Below are 9 films with (10-10) faces with their minimum direct gap, ionisation energy and electron affinity, each calculated in VASP using HSEsol. The geometries are those relaxed beforehand with PBEsol.

| crystal | crystal structure | film | minimum direct gap (eV) | ionisation energy (eV) | electron affinity (eV) |
|---|---|---|---|---|---|
| C(10-10) | P6_3/mmc | 6.5 Å, H-capped | 3.11 | 3.904 | 0.79 |
| Si(10-10) | P6_3/mmc | 16.6 Å, H-capped | 1.21 | 4.876 | 3.66 |
| Pb3Te2Se(10-10) | P-3m1 | 15.5 Å | 0.91 | 4.926 | 4.02 |
| SnC(10-10) | P6_3mc | 12.3 Å, H-capped | 2.48 | 5.000 | 2.52 |
| Al6SeC3S2(10-10) | P31m | 15.5 Å | 2.26 | 5.210 | 2.96 |
| In3Sb2As(10-10) | – | 12 Å, As at the surface | 1.07 | 5.217 | 4.15 |
| In3Sb2P(10-10) | – | 12 Å, P at the surface | 0.95 | 5.331 | 4.39 |
| InN(10-10) | wurtzite | 12.3 Å | 0.88 | 5.779 | 4.90 |
| ZnSe(10-10) | wurtzite | 6.9 Å | 2.88 | 6.335 | 3.45 |

- At the top in minimum direct gap stands C(10-10) with 3.11 eV, at the bottom InN(10-10) with 0.88 eV.
- As a rule, where the electron affinity is larger, the minimum direct gap is smaller.
- Compare In3Sb2As(10-10) with Pb3Te2Se(10-10): the electron affinity of In3Sb2As(10-10) is larger at 4.15 eV (against 4.02 eV), but its minimum direct gap of 1.07 eV is larger than the 0.91 eV of Pb3Te2Se(10-10).
- Averaged over the 3 crystals that contain carbon, the minimum direct gap is 2.62 eV. The others average 1.32 eV.